Crystals of space group P2/m: minimum direct gap and effective hole mass

For 9 crystals of space group P2/m, the table gives minimum direct gap and effective hole mass. The values come from PBEsol calculations run in Quantum ESPRESSO.

```json
[
  {"crystal": "Ti3GeO8", "minimum direct gap (eV)": 1.589, "hole mass (mₑ)": 1.964},
  {"crystal": "Hf3GeO8", "minimum direct gap (eV)": 2.501, "hole mass (mₑ)": 1.872},
  {"crystal": "SiGeSn2O8", "minimum direct gap (eV)": 1.449, "hole mass (mₑ)": 1.387},
  {"crystal": "Al5InN6", "minimum direct gap (eV)": 3.553, "hole mass (mₑ)": 0.884},
  {"crystal": "ScGaN2", "minimum direct gap (eV)": 1.088, "hole mass (mₑ)": 0.521},
  {"crystal": "YScAl2N4", "minimum direct gap (eV)": 0.627, "hole mass (mₑ)": 0.463},
  {"crystal": "Y5InN6", "minimum direct gap (eV)": 0.558, "hole mass (mₑ)": 0.394},
  {"crystal": "RbLaMg4As4", "minimum direct gap (eV)": 0.926, "hole mass (mₑ)": 0.272},
  {"crystal": "RbYMg4As4", "minimum direct gap (eV)": 0.826, "hole mass (mₑ)": 0.217}
]
```

Of all entries, Ti3GeO8 has the largest effective hole mass (1.964 mₑ) and RbYMg4As4 the smallest (0.217 mₑ). As a rule, the entries with a larger effective hole mass are also those with a larger minimum direct gap.

Compare Ti3GeO8 with Al5InN6. Ti3GeO8 has the larger effective hole mass, 1.964 mₑ against 0.884 mₑ, and still its minimum direct gap of 1.589 eV is smaller than the 3.553 eV of Al5InN6. Averaged over the 3 crystals that contain germanium, the effective hole mass is 1.741 mₑ. The remaining crystals average 0.459 mₑ.